For 8 crystals that contain selenium, the band gaps were calculated with PBE, using CP2K, and are given below. The column of mean atomic mass was derived from the formulas alone.

```
crystal              mean atomic mass (u)  band gap (eV)
Na2Li2SeO (R-3m)                    25.81           1.10
KNaSe (Pnma)                        47.02           1.98
Mn2SeS (C2/m)                       55.23           0.91
Ni2SeS (R-3m)                       57.10           0.00
Sc2ZrAs2Se2 (Pmmm)                  69.85           0.00
NaLaTi2Se6 (P4/mmm)                 73.15           0.00
AlInSe3 (R32)                       75.74           0.00
Nb2Pd3Se8 (Pbam)                    87.45           0.61
```

Splitting the table into the 3 crystals that contain sodium and the rest gave mean band gaps of 1.03 eV and 0.30 eV. Where the mean atomic mass was higher, the band gap was usually smaller. The tendency did not hold for Nb2Pd3Se8 and Ni2SeS. Nb2Pd3Se8 had a mean atomic mass of 87.45 u and a band gap of 0.61 eV, while Ni2SeS had 57.10 u and 0.00 eV, so the higher mean atomic mass came with the larger band gap.